# Formation energies of crystals that contain antimony

For 9 crystals that contain antimony, the formation energies were calculated with PBEsol in VASP. The results are listed in the table below. The mean atomic mass is obtained from the formula alone and is not an outcome of the calculations.

```
crystal              mean atomic mass (u)  formation energy (eV/atom)
TaSbO5 (P2/m)                        54.7                       −2.11
AlSbO4 (P6_3mc)                      35.5                       −1.86
NbSb2O6 (Pbca)                       48.0                       −1.86
Ca2MgSbN (P4/mmm)                    48.0                       −1.02
Al5GaSbAs3P2 (Cm)                    51.1                       −0.36
Ga2In3Sb3As2 (Imm2)                  99.9                       −0.12
Ge2Sb2Te4Se (Cm)                    108.7                       −0.08
Mn2SbAs (P-3m1)                      76.6                       −0.08
InSb (Pa-3)                         118.3                       −0.02
```

As a rule, a higher formation energy goes with a higher mean atomic mass, though not in every case. Ca2MgSbN and TaSbO5 run against this tendency. Although the formation energy of Ca2MgSbN is higher, −1.02 eV/atom as against −2.11 eV/atom, its mean atomic mass (48.0 u) is lower than that of TaSbO5 (54.7 u). Of the crystals in the table, 3 contain oxygen. Their mean formation energy is −1.94 eV/atom, against −0.28 eV/atom for the remaining crystals. No crystal in the table exceeds the formation energy of InSb, which is −0.02 eV/atom, and none falls below that of TaSbO5, which is −2.11 eV/atom.